Computed density, band gap and lattice parameter a for crystals of space group Imma

Each of the 7 crystals of space group Imma in the table was calculated with r2SCAN+rVV10 using the unnamed code, and the columns give their density, band gap and lattice parameter a.

```
crystal   density (g/cm³)  band gap (eV)  a (Å)
PtSnSe4              7.00           0.44  7.450
Ge2SnN4              6.94           1.23  5.990
ZnAlInO4             5.86           2.79  5.885
ZnAlGaO4             5.47           3.93  5.747
LaYI2O2              5.67           4.02  5.709
ScZnAlO4             4.52           4.03  5.823
MgAlGaO4             4.46           4.79  5.755
```

Of the crystals listed, PtSnSe4 has the largest lattice parameter a, 7.450 Å, and LaYI2O2 the smallest, 5.709 Å. There is a general tendency in the table for the lattice parameter a to be smaller when the band gap is larger. The trend does not hold for ScZnAlO4 and ZnAlGaO4. With 4.03 eV, ScZnAlO4 has the larger band gap (against 3.93 eV for ZnAlGaO4), but its lattice parameter a is larger: 5.823 Å against 5.747 Å. Among the entries, 4 crystals contain aluminium. Their lattice parameter a averages 5.803 Å, while the others average 6.383 Å.